The values in the table are computed ones: the bulk modulus and elastic constant C44 of 13 crystals that contain titanium, from MACE-MPA-0 runs in MACE.

| crystal | structure | bulk modulus (GPa) | C44 (GPa) |
|---|---|---|---|
| TiTa3C4 | Pm-3m | 348.88 | 194.05 |
| TiTaMoC3 | P3m1 | 320.74 | 222.98 |
| HfTiMo2CN3 | P3m1 | 302.60 | 64.70 |
| Ti2CrCN2 | P3m1 | 258.70 | 167.40 |
| TiW2 | CdI2 type | 252.96 | 111.72 |
| Ti2Co3Ir3 | R-3m | 234.24 | 100.24 |
| Ti4NiRu5 | P4/mmm | 218.89 | 88.03 |
| TiTa3Ru2 | P4/mmm | 204.51 | 75.56 |
| TiWN | P3m1 | 193.29 | 16.21 |
| Ba2ZrTiO6 | Fm-3m | 154.28 | 90.94 |
| La2Ti2SO5 | P4/mmm | 142.39 | 10.04 |
| TiZn2 | cubic Laves | 120.86 | 61.57 |
| ZrHfTiS6 | P3m1 | 94.22 | 26.96 |

Crystals with a higher elastic constant C44 tend to have a higher bulk modulus as well, though this is not a strict rule. An example that breaks the trend is Ti2Co3Ir3, which has a higher elastic constant C44 than HfTiMo2CN3 (100.24 GPa and 64.70 GPa) but a bulk modulus that is lower (234.24 GPa and 302.60 GPa).

The elastic constant C44 spans the range from 10.04 GPa for La2Ti2SO5 to 222.98 GPa for TiTaMoC3. If we split the table into the 4 crystals that contain carbon and the rest, the mean elastic constant C44 comes out at 162.28 GPa and 64.59 GPa respectively.